The table below lists the band gaps I have calculated so far for 8 crystals of space group R-3c, using PBEsol+U in VASP. All structures were relaxed beforehand with r2SCAN, and I kept them fixed for the calculations reported here. The mean atomic mass in the table is not a calculated result. It follows directly from the formula of each crystal.

| crystal | band gap (eV) | mean atomic mass (u) |
|---|---|---|
| Al2O3 | 6.173 | 20 |
| MnCO3 | 3.855 | 23 |
| V2O3 | 0.000 | 30 |
| Fe2O3 | 1.007 | 32 |
| Ga2O3 | 2.703 | 37 |
| LaVO3 | 0.000 | 48 |
| LaNiO3 | 0.000 | 49 |
| TiBiO3 | 0.000 | 61 |

I see a general tendency for a larger band gap to go with a lower mean atomic mass. I note an exception in Ga2O3 compared with V2O3: its band gap is larger (2.703 eV versus 0.000 eV), while its mean atomic mass is higher (37 u versus 30 u).